## Table of mean nearest-neighbour distance, surface energy, ionisation energy and band gap for films that contain lanthanum

Calculated values of mean nearest-neighbour distance, surface energy, ionisation energy and band gap are given for 10 films that contain lanthanum. All calculations were carried out in the unnamed plane-wave code at the r2SCAN level.

| crystal | crystal structure | film | mean nearest-neighbour distance (Å) | surface energy (J/m²) | ionisation energy (eV) | band gap (eV) |
|---|---|---|---|---|---|---|
| LaNbO4(101) | I4_1/a | 9.7 Å | 1.947 | 1.03 | 5.5 | 4.572 |
| LaAlO3(11-20) | R-3c | 5.4 Å | 1.941 | 1.36 | 5.9 | 4.151 |
| LaSbO4(010) | Pbcn | 19.4 Å | 2.032 | 1.04 | 5.5 | 3.469 |
| KLaTi2O6(100) | I-42m | 10.9 Å | 1.994 | 1.03 | 6.4 | 2.804 |
| LaSO(110) | Cmce | 8.0 Å | 2.200 | 0.97 | 3.9 | 2.293 |
| LaBiTeO2(100) | I4mm | 4.0 Å | 2.346 | 0.61 | 4.6 | 1.947 |
| LaBiO4(001) | C2/c | 4.1 Å | 2.147 | 0.71 | 6.1 | 1.609 |
| LaAgSO(100) | P4/nmm | 12.3 Å | 2.447 | 0.96 | 4.1 | 1.454 |
| LaBC(100) | I4mm | 9.9 Å | 1.804 | 0.93 | 2.4 | 0.705 |
| LaAs2(001) | P2_1/c | 10.2 Å | 2.669 | 1.00 | 3.6 | 0.450 |

A broad positive relation between surface energy and band gap is observed: a higher surface energy mostly goes with a larger band gap. A counterexample is LaAs2(001), whose surface energy (1.00 J/m²) is higher than that of LaBiTeO2(100) (0.61 J/m²) but whose band gap (0.450 eV) is smaller than the value for LaBiTeO2(100) (1.947 eV). The smallest band gap was calculated for LaAs2(001), 0.450 eV, whereas LaNbO4(101) reaches the largest band gap in the set, 4.572 eV.